The 8 point defects in crystals that contain boron in the table below are compared by their maximum gap near the Fermi level and outward shift of the neighbours, which were computed with GPAW 26.7.0 at the PBEsol level.

```
crystal	crystal structure	defect	max. gap near the Fermi level (eV)	mean outward shift of neighbours (Å)
B3SbAs2	P3m1	As vacancy (site 1 of 2), cell of 23 atoms	0.576	0.73
BP	zinc blende	P-on-B antisite, cell of 32 atoms	0.505	0.22
GaBSbAs	R3m	As vacancy, cell of 27 atoms	0.426	0.15
BN	wurtzite	N vacancy, cell of 35 atoms	3.443	0.03
B6P	R-3m	B vacancy (next to 5 B and 1 P), cell of 27 atoms	0.686	0.02
CsBC7	Amm2	Cs vacancy, cell of 35 atoms	0.473	-0.03
B2PN	P3m1	N-on-P antisite, cell of 36 atoms	0.571	-0.21
BAs	zinc blende	B-on-As antisite, cell of 54 atoms	0.956	-0.24
```

Knowing the maximum gap near the Fermi level of a crystal in this table does not give a clear indication of its outward shift of the neighbours. Although the maximum gap near the Fermi level of the As vacancy in B3SbAs2 (0.576 eV) is almost equal to that of the N-on-P antisite in B2PN (0.571 eV), the two crystals differ clearly in outward shift of the neighbours, with 0.73 Å and −0.21 Å. Of all the crystals in the table, the As vacancy in B3SbAs2 has the largest outward shift of the neighbours at 0.73 Å, while the B-on-As antisite in BAs has the smallest outward shift of the neighbours at −0.24 Å.